**Overview of Young's modulus, product of resistivity and mean free path, elastic constant C44 and basal-plane Drude plasma energy in crystals that contain nitrogen**

This table collects calculated Young's modulus, product of resistivity and mean free path, elastic constant C44 and basal-plane Drude plasma energy for 6 crystals that contain nitrogen, obtained with PBE in VASP.

| crystal | Young's modulus (GPa) | resistivity × mean free path (×10⁻¹⁶ Ω m²) | C44 (GPa) | basal-plane Drude plasma energy (eV) |
|---|---|---|---|---|
| TaN (P-62m) | 456.0 | 34.96 | 186.2 | 3.193 |
| TaN (NiAs type) | 529.3 | 28.98 | 208.4 | 2.485 |
| HfTiN2 (P4/mmm) | 423.3 | 6.38 | 137.5 | 7.757 |
| WMoN2 (P3m1) | 205.3 | 9.34 | 50.4 | 4.440 |
| ZrWN (P3m1) | 299.7 | 13.53 | 104.7 | 4.680 |
| NbCr2MoN2 (P4mm) | 381.5 | 12.39 | 104.5 | 5.457 |

Crystals with a higher Young's modulus mostly have a higher elastic constant C44 as well, though not without exception. NbCr2MoN2 has a higher Young's modulus than ZrWN (381.5 GPa against 299.7 GPa), yet its elastic constant C44 is lower: 104.5 GPa against 104.7 GPa. The highest Young's modulus in the table belongs to TaN (NiAs type) (529.3 GPa), the lowest to WMoN2 (205.3 GPa).